Point defects in crystals that contain sulfur compared by distance to the site's neighbours and change in volume per atom

For 9 point defects in crystals that contain sulfur, the following table gives the distance to the site's neighbours and change in volume per atom. All values were calculated with LDA, using Quantum ESPRESSO.

```
crystal	crystal structure	defect	mean distance to neighbours (Å)	change in volume (%)
Pb4Te2SeS	R3m	25% Al	2.7583	-8.80
Mo4Se5S3	Pm	20% As	2.5255	-1.87
MoSeS	P-6m2	12.5% N	1.9916	-1.53
Cd8Se7S	Pm	14.3% As	2.5856	-0.42
MnZnS2	P4/mmm	Cu-doped, cell of 32 atoms	2.4785	-0.36
HfSeS	Cm	16.7% Sb	2.8526	-0.21
Co3S4	Fd-3m	16.7% Ni	2.1096	0.75
ZnS	zinc blende	25% Ag	2.4045	3.41
HgS	zinc blende	12.5% Pb	2.7298	3.85
```

Looking down the column for change in volume per atom, we find the largest value for HgS with 12.5% Pb (3.85 %) and the smallest for Pb4Te2SeS with 25% Al (-8.80 %). Ordering the crystals by distance to the site's neighbours does not bring any evident order to their change in volume per atom. If we separate the 5 crystals that contain selenium from the rest, we find a mean change in volume per atom of -2.57 % for them and of 1.91 % for the others. Although Pb4Te2SeS with 25% Al and HgS with 12.5% Pb are almost alike in distance to the site's neighbours (2.7583 Å against 2.7298 Å), they are clearly apart in change in volume per atom, with -8.80 % and 3.85 %.